The following table reports calculated values of the mean nearest-neighbour distance and density of states near the Fermi level for 7 crystals of space group P-3m1, obtained at the SCAN level in VASP. The column of mean atomic masses derives from the formulas and not from the calculations.

```
crystal    mean nearest-neighbour distance (Å)  DOS within 0.2 eV of the Fermi level (states/eV per atom)  mean atomic mass (u)
LaTiAl2O6                               1.9214                                                       0.32                 33.67
CoNi2Si6                                2.2850                                                       0.14                 38.31
Al3Cu2                                  2.4384                                                       0.23                 41.61
Ni2IrSi6                                2.3399                                                       0.23                 53.12
Ga3Ni2                                  2.4069                                                       0.24                 65.31
TaAl                                    2.8045                                                       0.57                103.97
Ga3Pt2                                  2.4996                                                       0.20                119.87
```

The highest density of states near the Fermi level in the set belongs to TaAl (0.57 states/eV per atom), and the lowest to CoNi2Si6 (0.14 states/eV per atom). Within this table, the density of states near the Fermi level and the mean nearest-neighbour distance show no clear relation to each other. A mean density of states near the Fermi level of 0.37 states/eV per atom is found for the 3 crystals that contain aluminium, whereas the others reach an average of 0.20 states/eV per atom.